For this entry we calculated the minimum direct gap and effective hole mass of 9 crystals of three elements, using TASK as implemented in VASP. We did not relax the structures again here. They come from an earlier relaxation with r2SCAN. We list the mean atomic mass for reference only, since it comes from the formula and not from the calculations.

| crystal | structure | minimum direct gap (eV) | mean atomic mass (u) | hole mass (mₑ) |
|---|---|---|---|---|
| BSi2As | I-42d | 0.5 | 35.48 | 0.24 |
| Mg4Bi2O | I4/mmm | 2.1 | 75.88 | 0.31 |
| LiTaO2 | P6_3/mmc | 2.3 | 54.97 | 0.66 |
| Nb2MoO8 | Cmm2 | 2.4 | 37.25 | 2.23 |
| NbAlO4 | I-4m2 | 2.7 | 30.65 | 2.95 |
| TiSnO3 | P2_1/m | 2.9 | 42.91 | 1.30 |
| B4AsP3 | R3m | 3.1 | 26.39 | 0.23 |
| Al7As3P4 | R3m | 3.1 | 38.40 | 0.46 |
| Ta2ZnO6 | P4_2/mnm | 4.0 | 58.14 | 1.89 |

- The effective hole mass ranges from 0.23 mₑ for B4AsP3 up to 2.95 mₑ for NbAlO4.
- As far as this table goes, the effective hole mass and the minimum direct gap are not related in any obvious way.
- For the 6 entries that contain oxygen, the mean effective hole mass comes to 1.56 mₑ. For all other entries it is 0.31 mₑ.